## Calculated substitution energy, distance to the site's neighbours and change in volume per atom for tungsten-doped crystals that contain tantalum

This section looks at 9 tungsten-doped crystals that contain tantalum. For each of them, the substitution energy, distance to the site's neighbours and change in volume per atom were calculated with PET-MAD-S 1.6, using UPET 0.3.1.

| crystal | crystal structure | defect | substitution energy (eV) | mean distance to neighbours (Å) | change in volume (%) |
|---|---|---|---|---|---|
| Ta | bcc | W-doped, cell of 32 atoms | -0.2 | 2.8241 | -0.45 |
| TiTaAl4 | Amm2 | W-doped, cell of 36 atoms | 0.7 | 2.8056 | -0.63 |
| Ta2Nb2AsP3 | C2 | W-doped, cell of 32 atoms | 1.3 | 2.5251 | -0.51 |
| TaB2 | P6/mmm | W-doped, cell of 24 atoms | 1.8 | 2.4204 | -0.68 |
| Zr3Ta2C5 | R-3m | W-doped, cell of 30 atoms | 2.7 | 2.2568 | -1.69 |
| Ta2NbC3 | Immm | W-doped, cell of 30 atoms | 1.8 | 2.2099 | -0.57 |
| Hf2TaNbN4 | P3m1 | W-doped, cell of 32 atoms | 2.4 | 2.1824 | -0.32 |
| TaNb2CN2 | P3m1 | W-doped, cell of 24 atoms | 1.8 | 2.1801 | -0.64 |
| TaNbO5 | Pm | W-doped, cell of 28 atoms | 2.1 | 1.9358 | -0.51 |

Crystals with a larger distance to the site's neighbours mostly have a lower substitution energy, although this is a tendency and not a strict rule. An exception is W-doped Zr3Ta2C5: its distance to the site's neighbours is larger than that of W-doped TaNb2CN2 (2.2568 Å against 2.1801 Å), yet its substitution energy is higher (2.7 eV against 1.8 eV). Of the crystals in the table, W-doped Zr3Ta2C5 has the highest substitution energy, at 2.7 eV, and W-doped Ta has the lowest substitution energy, at -0.2 eV.

All defects considered here are neutral. Their energies refer to atoms exchanged with the pure elements.